Debye temperature, longitudinal speed of sound and volume per atom in crystals that contain iron, calculated values

Calculated data: Debye temperature, longitudinal speed of sound and volume per atom of 10 crystals that contain iron. Method: EAM. Program: LAMMPS. The mean atomic mass is not a calculated result. It follows from the formula.

```
crystal            elastic Debye temperature (K)  longitudinal speed of sound (km/s)  mean atomic mass (u)  volume per atom (Å³)
FeNi3Pt4 (P4mm)                           270.56                                4.20                   127                12.680
Fe2Ni5Pd (Pmmm)                           371.95                                5.01                    64                11.661
FeCoPd4 (Cm)                              305.16                                4.84                    90                13.781
FeCo2Ni4Cu (Pmm2)                         419.26                                5.40                    59                11.157
Fe3Co3Pt2 (Pmmm)                          265.53                                4.25                    92                11.870
Fe5Ni (Cmmm)                              434.37                                5.67                    56                11.507
TaFe2W (Heusler)                          331.20                                4.81                   119                13.683
FeCoNi (I4mm)                             383.26                                5.19                    58                11.204
Fe14CoPd (Pm-3m)                          444.77                                5.79                    59                11.822
Fe8Co7Pd (P4/mmm)                         401.25                                5.57                    60                11.582
```

There is a tendency here. Crystals with a higher longitudinal speed of sound usually have a higher Debye temperature. FeCoPd4 goes against this: its longitudinal speed of sound is higher than that of TaFe2W (4.84 km/s against 4.81 km/s), yet its Debye temperature is lower (305.16 K against 331.20 K).